The table lists defect formation energy, maximum shift of a host atom and maximum gap near the Fermi level for 8 point defects in crystals that contain oxygen, calculated with PBE in VASP 6.6.1.

```
crystal     crystal structure                                                                      defect  defect formation energy (eV)  max. shift of a host atom (Å)  max. gap near the Fermi level (eV)
ZrHfSi2O8               I-4m2                                   O vacancy (site 2 of 2), cell of 35 atoms                           5.6                           0.22                                 2.9
Mg3Zn4O7                  R3m                                   O vacancy (site 1 of 7), cell of 41 atoms                           4.2                           0.17                                 0.9
MgZn5O6                  P31m                           Mg-on-Zn antisite (site 2 of 2), cell of 36 atoms                          −2.5                           0.03                                 1.2
Lu2Si2O7                 C2/m                                            O interstitial, cell of 34 atoms                           1.7                           0.47                                 4.1
TiSiO4                  I-4m2  Ti interstitial, −1.5% biaxial strain in the (001) plane, cell of 25 atoms                           3.0                           0.54                                 3.1
TaNbB2O8                I-4m2                                         Nb-on-Ta antisite, cell of 48 atoms                           0.6                           0.00                                 2.8
Mg2Al3GaO8               C2/m                                            H interstitial, cell of 29 atoms                           3.2                           0.36                                 3.0
MgSiO3                    R32                                         Mg-on-Si antisite, cell of 40 atoms                           4.1                           0.23                                 5.1
```

The maximum gap near the Fermi level ranges from 0.9 eV for the O vacancy in Mg3Zn4O7 to 5.1 eV for the Mg-on-Si antisite in MgSiO3. In most cases a crystal with a larger maximum gap near the Fermi level also has a larger maximum shift of a host atom. The trend does not hold for the Nb-on-Ta antisite in TaNbB2O8 and the O vacancy in Mg3Zn4O7. The Nb-on-Ta antisite in TaNbB2O8 has the larger maximum gap near the Fermi level, 2.8 eV against 0.9 eV, but its maximum shift of a host atom is smaller, 0.00 Å against 0.17 Å. For the 4 crystals that contain silicon, the maximum gap near the Fermi level averages 3.8 eV. The remaining crystals average 2.0 eV.

The energies given are for neutral defects, taking the pure elements as the source and sink of atoms.